# A look at density of states near the Fermi level, distance to the site's neighbours and change in volume per atom in point defects in crystals that contain molybdenum

Here are 10 point defects in crystals that contain molybdenum, each with its density of states near the Fermi level, distance to the site's neighbours and change in volume per atom. The numbers come from calculations with PBEsol, run in Quantum ESPRESSO.

```
crystal    crystal structure                                           defect  DOS within 0.4 eV of the Fermi level (states/eV per atom)  mean distance to neighbours (Å)  change in volume (%)
CrW2MoC4                Pmm2                                         12.5% Re                                                      0.215                             2.17                  -0.4
WMo                     Cmmm                                           25% Nb                                                      0.488                             2.73                   1.4
WMo3                  P4/mmm  25% Nb, +1.5% biaxial strain in the (001) plane                                                      0.552                             2.75                   0.4
W2MoN3                 P-6m2                        S-doped, cell of 24 atoms                                                      0.528                             2.32                   3.4
IrMo3                  Pm-3n                                         12.5% Pt                                                      1.063                             2.77                   0.1
WMoN2                   P3m1                       Mn-doped, cell of 32 atoms                                                      0.394                             2.20                  -0.5
HfMo2            cubic Laves                       Zr-doped, cell of 24 atoms                                                      0.576                             3.15                   0.2
Cr2Mo2CN3               P3m1                                            25% V                                                      0.449                             2.08                   1.0
TaW2MoN4                Amm2                                          12.5% C                                                      0.398                             2.19                   0.3
HfMoC                   P31m                        N-doped, cell of 27 atoms                                                      0.488                             2.16                  -0.4
```

At the top of the density of states near the Fermi level scale sits IrMo3 with 12.5% Pt, with 1.063 states/eV per atom. At the bottom sits CrW2MoC4 with 12.5% Re, with 0.215 states/eV per atom. Look down the table, and a pattern appears. A higher density of states near the Fermi level generally goes with a larger distance to the site's neighbours. N-doped HfMoC and Mn-doped WMoN2 break the pattern. The density of states near the Fermi level of N-doped HfMoC, 0.488 states/eV per atom, is higher than the 0.394 states/eV per atom of Mn-doped WMoN2. Even so, its distance to the site's neighbours is smaller: 2.16 Å against 2.20 Å. On average, the density of states near the Fermi level is 0.429 states/eV per atom for the 6 crystals that contain tungsten. For the rest, it is 0.644 states/eV per atom.